**Crystals that contain oxygen: maximum zone-centre phonon frequency without LO shift and minimum direct gap**

The following values of maximum zone-centre phonon frequency without LO shift and minimum direct gap were calculated for 13 crystals that contain oxygen with HISS, using the unnamed code.

```json
[
  {"crystal": "Sr2SiO4", "structure": "I4/mmm", "max. phonon at Γ, no LO shift (cm⁻¹)": 651.99, "minimum direct gap (eV)": 7.06},
  {"crystal": "BaSrHf2O6", "structure": "Imm2", "max. phonon at Γ, no LO shift (cm⁻¹)": 844.93, "minimum direct gap (eV)": 6.39},
  {"crystal": "BaSrZr2O6", "structure": "Imm2", "max. phonon at Γ, no LO shift (cm⁻¹)": 829.01, "minimum direct gap (eV)": 5.95},
  {"crystal": "SiGeSn2O8", "structure": "I-4m2", "max. phonon at Γ, no LO shift (cm⁻¹)": 997.55, "minimum direct gap (eV)": 5.17},
  {"crystal": "LaAgO2", "structure": "R-3m", "max. phonon at Γ, no LO shift (cm⁻¹)": 589.78, "minimum direct gap (eV)": 4.70},
  {"crystal": "BaSr3O4", "structure": "Pm-3m", "max. phonon at Γ, no LO shift (cm⁻¹)": 318.39, "minimum direct gap (eV)": 4.57},
  {"crystal": "SnO2", "structure": "rutile", "max. phonon at Γ, no LO shift (cm⁻¹)": 814.89, "minimum direct gap (eV)": 4.39},
  {"crystal": "TiO2", "structure": "P4_2/mnm", "max. phonon at Γ, no LO shift (cm⁻¹)": 858.48, "minimum direct gap (eV)": 4.20},
  {"crystal": "CdO", "structure": "rock salt", "max. phonon at Γ, no LO shift (cm⁻¹)": 258.54, "minimum direct gap (eV)": 3.40},
  {"crystal": "Bi2SeO2", "structure": "I4/mmm", "max. phonon at Γ, no LO shift (cm⁻¹)": 450.07, "minimum direct gap (eV)": 2.58},
  {"crystal": "Y2TaN3O", "structure": "Immm", "max. phonon at Γ, no LO shift (cm⁻¹)": 798.25, "minimum direct gap (eV)": 1.78},
  {"crystal": "Sc2TaN3O", "structure": "Immm", "max. phonon at Γ, no LO shift (cm⁻¹)": 869.43, "minimum direct gap (eV)": 1.71},
  {"crystal": "BaSrPb2O6", "structure": "Imm2", "max. phonon at Γ, no LO shift (cm⁻¹)": 705.52, "minimum direct gap (eV)": 1.33}
]
```

Sorting by the maximum zone-centre phonon frequency without LO shift does not bring the minimum direct gap into any recognizable order. At 7.06 eV, the minimum direct gap of Sr2SiO4 is the largest in the set. That of BaSrPb2O6, 1.33 eV, is the smallest.